### Results for crystals of space group Pm that contain germanium: mean nearest-neighbour distance, density of states near the Fermi level and lattice parameter b

Below are mean nearest-neighbour distance, density of states near the Fermi level and lattice parameter b for 12 crystals of space group Pm that contain germanium, as obtained from calculations with PBEsol in VASP.

<table>
<tr><th>crystal</th><th>mean nearest-neighbour distance (Å)</th><th>DOS within 0.2 eV of the Fermi level (states/eV per atom)</th><th>b (Å)</th></tr>
<tr><td>PdPt2RuGe4</td><td>2.472</td><td>0.251</td><td>3.6465</td></tr>
<tr><td>Si6GeC</td><td>2.145</td><td>0.104</td><td>3.6245</td></tr>
<tr><td>Pd3PtGe4</td><td>2.484</td><td>0.291</td><td>3.6122</td></tr>
<tr><td>Pt2Ir2Si3Ge</td><td>2.415</td><td>0.137</td><td>3.5709</td></tr>
<tr><td>TiPdPt2Si3Ge</td><td>2.454</td><td>0.521</td><td>3.5566</td></tr>
<tr><td>Ni3PtSi2Ge2</td><td>2.327</td><td>0.307</td><td>3.4559</td></tr>
<tr><td>CoNiPd2Ge4</td><td>2.381</td><td>0.312</td><td>3.4009</td></tr>
<tr><td>CoNi3Ge4</td><td>2.316</td><td>0.332</td><td>3.3702</td></tr>
<tr><td>Co3PdGe4</td><td>2.346</td><td>0.444</td><td>3.2949</td></tr>
<tr><td>ZrPtSiGe</td><td>2.573</td><td>0.505</td><td>3.1230</td></tr>
<tr><td>PdRu3SiGe3</td><td>2.451</td><td>0.464</td><td>3.0682</td></tr>
<tr><td>PtRu3Si3Ge</td><td>2.431</td><td>0.470</td><td>3.0421</td></tr>
</table>

Of all entries, TiPdPt2Si3Ge shows the highest density of states near the Fermi level (0.521 states/eV per atom) and Si6GeC the lowest (0.104 states/eV per atom). Crystals with a larger lattice parameter b tend to have a lower density of states near the Fermi level.

Compared with Co3PdGe4, TiPdPt2Si3Ge has a larger lattice parameter b (3.5566 Å against 3.2949 Å) but a higher density of states near the Fermi level (0.521 states/eV per atom against 0.444 states/eV per atom), contrary to the tendency. With almost equal lattice parameter b values, 3.5709 Å for Pt2Ir2Si3Ge and 3.5566 Å for TiPdPt2Si3Ge, the two differ clearly in density of states near the Fermi level: 0.137 states/eV per atom against 0.521 states/eV per atom.